Table of bulk modulus and formation energy for crystals that contain zinc

The table lists the bulk modulus and formation energy of 11 crystals that contain zinc, calculated with SevenNet-l3i5 in SevenNet 0.13.0.

<table>
<tr><th>crystal</th><th>structure</th><th>bulk modulus (GPa)</th><th>formation energy (eV/atom)</th></tr>
<tr><td>Zn3TeSe2</td><td>Imm2</td><td>52</td><td>-0.63</td></tr>
<tr><td>CaZnSn2O6</td><td>R3</td><td>110</td><td>-1.88</td></tr>
<tr><td>Zr3HfZn4O12</td><td>R3</td><td>145</td><td>-2.53</td></tr>
<tr><td>MgZn2CdO4</td><td>P1</td><td>114</td><td>-1.61</td></tr>
<tr><td>Zn3CdS3O</td><td>Amm2</td><td>62</td><td>-0.76</td></tr>
<tr><td>Zn6AlGa3O12</td><td>Pm</td><td>159</td><td>-1.70</td></tr>
<tr><td>ZnTe</td><td>zinc blende</td><td>45</td><td>-0.49</td></tr>
<tr><td>Ca2ZnCdSe4</td><td>P4/mmm</td><td>54</td><td>-1.17</td></tr>
<tr><td>ZnSe</td><td>zinc blende</td><td>58</td><td>-0.72</td></tr>
<tr><td>MgZn5Cd2O8</td><td>Pm</td><td>119</td><td>-1.45</td></tr>
<tr><td>ZnGa2O4</td><td>spinel</td><td>169</td><td>-1.78</td></tr>
</table>

Of all entries, ZnGa2O4 has the highest bulk modulus (169 GPa) and ZnTe the lowest (45 GPa). A higher formation energy tends to go with a lower bulk modulus.

Exceptions exist. For Zn6AlGa3O12, the formation energy is -1.70 eV/atom and the bulk modulus 159 GPa, for CaZnSn2O6 they are -1.88 eV/atom and 110 GPa, so the formation energy of Zn6AlGa3O12 is higher while its bulk modulus is higher. The mean bulk modulus is 125 GPa among the 7 crystals that contain oxygen and 52 GPa among the rest.